The table below gives the band gaps of 8 crystals of 5 elements, calculated with PW91 in VASP 6.6.1. The crystal structures were relaxed beforehand with a different method, r2SCAN. The mean atomic mass in the table is not a calculated result. It follows directly from the chemical formula.

| crystal | structure | mean atomic mass (u) | band gap (eV) |
|---|---|---|---|
| KNaNbBiO6 | F-43m | 46.00 | 0.749 |
| BaSr2Zr2SnO9 | Cmmm | 50.51 | 3.801 |
| Ba2SrZr2SnO9 | Cmmm | 53.83 | 3.708 |
| BaNb2Al2Pb3O12 | I4mm | 59.53 | 1.026 |
| BaTa2Al2Pb3O12 | I4mm | 68.34 | 1.673 |
| BaAl2Pb3Bi2O12 | I4mm | 71.14 | 0.000 |
| Cs4GeSnI7Cl5 | P1 | 99.36 | 0.587 |
| Nb2PtIrW2Mo2 | P1 | 141.59 | 0.000 |

The mean band gap is 2.699 eV for the 3 crystals that contain tin and 0.690 eV for all the others. Here mean atomic mass and band gap tend to go in opposite directions: where the mean atomic mass is higher, the band gap is mostly smaller. A counterexample is Ba2SrZr2SnO9, which has a higher mean atomic mass than KNaNbBiO6 (53.83 u against 46.00 u) and still a band gap that is larger (3.708 eV against 0.749 eV).